# Maximum lasting d-shell moment, Sommerfeld coefficient and quasiparticle mass enhancement of crystals that contain gallium: calculated values

The maximum lasting d-shell moment, Sommerfeld coefficient and quasiparticle mass enhancement of 20 crystals that contain gallium have been calculated with PBEsol+DMFT, using w2dynamics. The results are collected in the following table. The crystal structures had been relaxed with r2SCAN before these calculations were made. The DMFT results are for the paramagnetic state at 600 K.

```
crystal      structure  max. lasting moment of a d shell (μB)  Sommerfeld coefficient γ (mJ/(K²·mol of atoms))  mass enhancement
GaCu2AgSe4       I-42m                                    0.0                                              2.1               1.0
GaPd5P          P4/mmm                                    0.0                                              0.3               1.0
GaNi5P          P4/mmm                                    0.0                                              0.5               1.3
AlGaRh2        Heusler                                    0.0                                              0.8               1.1
AlGaRh2          P-3m1                                    0.1                                              0.8               1.1
Sc3Al3Ga2Ru      P-62m                                    0.1                                              1.1               1.0
GaNi9Ge2         P-3m1                                    0.1                                              3.6               1.6
GaCo         CsCl type                                    0.2                                              1.9               1.5
Ga4FeIr3         Im-3m                                    0.2                                              0.7               1.2
Sc2Ga4FeGe2     I4/mmm                                    0.2                                              1.1               1.1
Ga4Co3Ir         Im-3m                                    0.3                                              2.5               1.6
Ga2Co3GeSn        C2/c                                    0.3                                              3.0               1.5
Ga3WMo2O12        C2/m                                    0.3                                              1.7               1.5
Ga2CoIr         P4/mmm                                    0.3                                              2.2               1.6
V3GaCo4         I4/mmm                                    0.7                                             10.2               2.0
MnGa4            Im-3m                                    0.7                                              3.8               1.7
MgCr4Ga         P4/nmm                                    1.2                                              5.5               1.9
MnGa2           P4/mmm                                    1.5                                             10.6               3.4
MnGa4Ir3         Im-3m                                    1.7                                              3.8               2.2
VMn2Ga         Heusler                                    1.7                                             11.4               3.3
```

A tendency is seen for the quasiparticle mass enhancement to rise with the maximum lasting d-shell moment: a larger maximum lasting d-shell moment mostly goes with a larger quasiparticle mass enhancement. This tendency is not followed by Sc3Al3Ga2Ru and GaNi5P. Although Sc3Al3Ga2Ru has the larger maximum lasting d-shell moment (0.1 μB, compared with 0.0 μB for GaNi5P), its quasiparticle mass enhancement of 1.0 is smaller than the 1.3 of GaNi5P. Among the crystals, 4 contain manganese. Their mean quasiparticle mass enhancement is 2.6, against 1.4 for the remainder.